Crystals that contain yttrium, with computed band gap, density and mean nearest-neighbour distance

Listed below are the band gap, density and mean nearest-neighbour distance of 9 crystals that contain yttrium. None of the values is taken from experiment: each was calculated with LAK, with VASP used for the runs.

\begin{tabular}{lrrrr}
\hline
crystal & structure & band gap (eV) & density (g/cm³) & mean nearest-neighbour distance (Å) \\
\hline
YScH6O6 & P-6 & 4.42 & 3.4 & 1.161 \\
YSc2AlO6 & R3 & 5.11 & 4.4 & 2.002 \\
YGaIn4N6 & P3 & 1.23 & 6.2 & 2.110 \\
KYHf2O6 & Amm2 & 4.68 & 7.0 & 2.140 \\
LuYO3 & P3m1 & 4.85 & 7.7 & 2.262 \\
YAgSO & I-4m2 & 0.68 & 5.4 & 2.512 \\
Y6Al2O & Fm-3m & 0.00 & 4.4 & 2.620 \\
Y3Sc3FeSb2 & Amm2 & 0.00 & 5.1 & 2.917 \\
YPt3 & Cu3Au type & 0.00 & 15.5 & 2.946 \\
\hline
\end{tabular}

At one end of the range lies YPt3, whose mean nearest-neighbour distance of 2.946 Å is the largest in the table. At the other end lies YScH6O6, with 1.161 Å. A tendency can be seen in the table: where the mean nearest-neighbour distance is larger, the band gap is usually smaller.

An exception to this is found in LuYO3 and YScH6O6. The mean nearest-neighbour distance of LuYO3 is larger (2.262 Å against 1.161 Å), yet its band gap is larger, at 4.85 eV compared with 4.42 eV. The crystals YGaIn4N6 and KYHf2O6 have nearly the same mean nearest-neighbour distance (2.110 Å and 2.140 Å), yet their values of band gap differ clearly: 1.23 eV against 4.68 eV.